### Crystals of space group P4/nmm that contain bismuth: lattice parameter a, density and band gap

Calculations with r2SCAN in VASP 6.6.1 gave the lattice parameter a, density and band gap of the 6 crystals of space group P4/nmm that contain bismuth listed here.

\begin{tabular}{lrrr}
\hline
crystal & a (Å) & density (g/cm³) & band gap (eV) \\
\hline
BiOF & 3.746 & 9.30 & 3.723 \\
La4BiSbO4 & 4.062 & 6.76 & 0.000 \\
NaZnBi & 4.527 & 6.41 & 0.000 \\
KZnBi & 4.752 & 5.65 & 0.000 \\
RbZnBi & 4.838 & 6.01 & 0.000 \\
CsZnBi & 4.919 & 6.26 & 0.000 \\
\hline
\end{tabular}

Of all entries, the lattice parameter a of CsZnBi was largest (4.919 Å), and that of BiOF was smallest (3.746 Å). Crystals with a larger lattice parameter a mostly had a lower density.

One exception was CsZnBi: its lattice parameter a was larger than that of KZnBi (4.919 Å against 4.752 Å), yet its density was higher (6.26 g/cm³ against 5.65 g/cm³). For NaZnBi 4.527 Å, KZnBi 4.752 Å, RbZnBi 4.838 Å, CsZnBi 4.919 Å, in which one element moved down its group, the lattice parameter a went up at every step.